## Table of Fermi velocities for crystals that contain magnesium

Listed below are 7 crystals that contain magnesium together with their Fermi velocities, as obtained from calculations with PBEsol in Quantum ESPRESSO. Structural relaxation had been performed separately, with PBE, before the values reported here were computed. The mean atomic mass is obtained from the formula of each compound and is therefore not an outcome of the calculations.

```
crystal  structure  mean atomic mass (u)  mean Fermi velocity (×10⁵ m/s)
MgZn     CsCl type                  44.8                          13.010
MgZn          R-3m                  44.8                          11.398
Mg2InAu       Pmm2                  90.1                           9.916
MgNi2Sn    Heusler                  65.1                           6.355
CaLiMg2     P4/mmm                  23.9                           5.412
Ca2LiMg    Heusler                  27.9                           4.395
MgIr2Sn    Heusler                 131.9                           3.360
```

The highest Fermi velocity in the table belongs to MgZn (CsCl type) (13.010 ×10⁵ m/s), whereas the lowest Fermi velocity is found for MgIr2Sn (3.360 ×10⁵ m/s). Within this set, the Fermi velocity shows no evident dependence on the mean atomic mass.